Entries: 10 crystals of four elements. Columns: densities of states near the Fermi level, as calculated with PBEsol in CP2K. These calculations use structures previously relaxed with r2SCAN. The mean atomic mass follows directly from the formula and is not a calculated value.

| crystal | DOS within 0.2 eV of the Fermi level (states/eV per atom) | mean atomic mass (u) |
|---|---|---|
| Sr2RuS2O2 (Imm2) | 0.44 | 53.20 |
| Al4CoCuPt2 (Cmmm) | 0.42 | 77.57 |
| Sr2SnPbO6 (P4/mmm) | 0.02 | 59.71 |
| Cr2TlBiO6 (Pmm2) | 0.42 | 61.33 |
| Al4Ni2Ru2Mo (P3m1) | 0.73 | 58.16 |
| CoNiPt2Si4 (Pm) | 0.30 | 77.52 |
| LaRh2B2C (I4/mmm) | 0.38 | 63.06 |
| Ba2CuCl2O2 (I4/mmm) | 0.13 | 63.01 |
| ScRuBi2O6 (P4/mmm) | 0.53 | 66.00 |
| CoNiRuSi6 (Imm2) | 0.35 | 43.02 |

This table shows no consistent relation between the density of states near the Fermi level and the mean atomic mass. Of the entries, 4 contain ruthenium. Their density of states near the Fermi level averages 0.51 states/eV per atom, that of the others 0.28 states/eV per atom. The density of states near the Fermi level ranges from 0.02 states/eV per atom for Sr2SnPbO6 to 0.73 states/eV per atom for Al4Ni2Ru2Mo.